## Results for films with (110) faces that contain tin (mean nearest-neighbour distance and surface energy)

I calculated the mean nearest-neighbour distance and surface energy of 10 films with (110) faces that contain tin with PBEsol, using VASP, and the values are collected in the table below.

| crystal | crystal structure | film | mean nearest-neighbour distance (Å) | surface energy (J/m²) |
|---|---|---|---|---|
| Ti2SnBrN3(110) | P4/mmm | 8.6 Å | 2.09 | -0.172 |
| Cs2SnI4Br2(110) | Imm2 | 13.2 Å | 2.99 | 0.056 |
| SnSeS(110) | Imma | 8.0 Å | 2.56 | 0.332 |
| MgSnAs2(110) | I-42d | 4.3 Å | 2.53 | 0.541 |
| ZnSnSb2(110) | I-42d | 6.7 Å | 2.67 | 0.549 |
| LiInSn(110) | half-Heusler | 11.8 Å | 2.87 | 0.552 |
| Si2Sn(110) | I4/mmm | 4.7 Å | 2.61 | 0.560 |
| SnAs(110) | rock salt | 10.1 Å | 2.79 | 0.699 |
| SnO2(110) | rutile | 16.8 Å | 2.04 | 1.185 |
| TiNiSn(110) | half-Heusler | 8.3 Å | 2.44 | 2.079 |

The mean nearest-neighbour distance ranges from 2.04 Å for SnO2(110) up to 2.99 Å for Cs2SnI4Br2(110). As far as I can tell, knowing the mean nearest-neighbour distance of a crystal in this set tells you little about its surface energy.